# Calculated minimum direct gaps for crystals that contain calcium

Here are minimum direct gaps for 9 crystals that contain calcium. None of these are measured. They were calculated with PBE in SIESTA. Geometry: relaxed with PBEsol before the calculations shown here. Unlike the other columns, the mean atomic mass is not computed. The formula gives it. Calculations of this kind leave one question open: can all these crystals be made? Some exist only on paper.

| crystal | structure | mean atomic mass (u) | minimum direct gap (eV) |
|---|---|---|---|
| CaMgO2 | R-3m | 24.10 | 4.443 |
| BaCaZr2O6 | Imm2 | 45.59 | 3.732 |
| Ca2HfSnO6 | P4/mmm | 47.34 | 3.171 |
| CaLa2ZrO6 | P2_1/c | 50.51 | 3.138 |
| BaCaTi2O6 | Fm-3m | 36.91 | 1.828 |
| CaMgSc4Se8 | F-43m | 62.57 | 1.532 |
| CaMg2Sb2 | P-3m1 | 66.44 | 1.401 |
| Ca4BiSbO | I4mm | 72.44 | 1.162 |
| SrCaSi | Pnma | 51.93 | 0.403 |

The minimum direct gap ranges from 0.403 eV for SrCaSi to 4.443 eV for CaMgO2. Crystals with a larger minimum direct gap mostly have a lower mean atomic mass. Compare Ca2HfSnO6 with BaCaTi2O6. Ca2HfSnO6 has the larger minimum direct gap: 3.171 eV against 1.828 eV. Its mean atomic mass is higher, though: 47.34 u against 36.91 u. For the 6 crystals that contain oxygen, the mean minimum direct gap comes to 2.912 eV. For all other crystals, it comes to 1.112 eV.